Crystals of space group R-3m: density and mean nearest-neighbour distance

We report here the density and mean nearest-neighbour distance of 8 crystals of space group R-3m, as calculated at the CHGNet 0.3.0 level in the chgnet package. Mean atomic masses were computed from the chemical formulae and do not depend on the calculations.

```
crystal     density (g/cm³)  mean atomic mass (u)  mean nearest-neighbour distance (Å)
CuPdO2                 7.23                  50.5                                 1.99
AlAg                   6.53                  67.4                                 2.75
Al3In2N5               6.12                  38.1                                 2.15
NiCu5O8                5.85                  36.0                                 1.94
ScZn2Al3O8             4.41                  27.5                                 1.96
KLiI2O8                3.50                  35.7                                 1.91
Ca2BrN                 3.47                  43.5                                 2.63
Ca2PI                  3.27                  59.5                                 3.00
```

- Crystals with a higher mean atomic mass generally have a larger mean nearest-neighbour distance as well.
- This tendency is not without exceptions. CuPdO2 has a higher mean atomic mass than Al3In2N5 (50.5 u against 38.1 u), yet its mean nearest-neighbour distance is smaller (1.99 Å against 2.15 Å).
- Ca2PI shows the largest mean nearest-neighbour distance (3.00 Å) and KLiI2O8 the smallest (1.91 Å).